For 12 crystals that contain lead, the table gives density and mean nearest-neighbour distance. Everything in it was computed with PET-OMAD-S in UPET. The mean atomic mass column comes straight from the formula, not from the calculations.

```
crystal                    mean atomic mass (u)  density (g/cm³)  mean nearest-neighbour distance (Å)
HfPdPb (half-Heusler)                    164.04           12.668                                 2.76
PbGeO3 (cubic perovskite)                 65.57            9.603                                 2.08
SnPbO2 (R3m)                              89.48            8.210                                 2.21
YCdPb (half-Heusler)                     136.17            8.107                                 3.01
ScNbPb2O6 (Amm2)                          64.83            7.851                                 2.03
Nb2PbO6 (R3)                              54.33            6.646                                 1.97
CdPbAs2 (Aem2)                           117.36            6.600                                 2.64
Cu2HgPbSeS3 (Cm)                          88.75            6.588                                 2.36
GeSn2Pb (P3m1)                           129.31            6.489                                 2.73
ZnPbAsP (I2_12_12_1)                      94.62            6.330                                 2.45
SiGe2Pb (P-4m2)                           95.14            6.092                                 2.51
LiAlPbAs2 (Pmmm)                          78.19            5.094                                 2.63
```

Of all the crystals listed, YCdPb has the largest mean nearest-neighbour distance and Nb2PbO6 the smallest mean nearest-neighbour distance: 3.01 Å and 1.97 Å, respectively. Crystals with a larger mean nearest-neighbour distance mostly have a higher mean atomic mass as well, though not in every case. LiAlPbAs2 doesn't fit that tendency. Its mean nearest-neighbour distance is larger than that of SnPbO2 (2.63 Å against 2.21 Å), yet its mean atomic mass is lower (78.19 u against 89.48 u).